# Table of change in volume per atom and density of states near the Fermi level, point defects in crystals that contain tellurium

Calculated values (PBEsol, Quantum ESPRESSO 7.5) of the change in volume per atom and density of states near the Fermi level are tabulated for 10 point defects in crystals that contain tellurium.

| crystal | crystal structure | defect | change in volume (%) | DOS within 0.4 eV of the Fermi level (states/eV per atom) |
|---|---|---|---|---|
| PdTeSe | P3m1 | 25% P | -2.6 | 0.394 |
| Rh3Te2 | Cmcm | 25% Br | -1.6 | 0.754 |
| Cu4Te3Se | P-6m2 | As-doped, cell of 32 atoms | -1.5 | 0.473 |
| In2TeSe | R-3m | 14.3% P | -1.4 | 0.426 |
| PtTeSe | P3m1 | 25% Sb | -0.6 | 0.277 |
| ScTe | P6_3/mmc | 25% Zr | 0.0 | 0.648 |
| PdTe2 | CdI2 type | Br-doped, +0.8% biaxial strain in the (0001) plane, cell of 27 atoms | 0.3 | 0.460 |
| MnTe | NiAs type | Al-doped, cell of 36 atoms | 1.2 | 0.427 |
| NiTe2 | CdI2 type | Mn-doped, cell of 27 atoms | 1.3 | 0.553 |
| PtTe | NiAs type | Sb-doped, cell of 32 atoms | 2.4 | 0.512 |

The density of states near the Fermi level does not follow the change in volume per atom in any clear way here. Averaged over the 4 crystals that contain selenium, the change in volume per atom is -1.5 %. Over the remaining crystals it is 0.6 %. The change in volume per atom ranges from -2.6 % for PdTeSe with 25% P to 2.4 % for Sb-doped PtTe.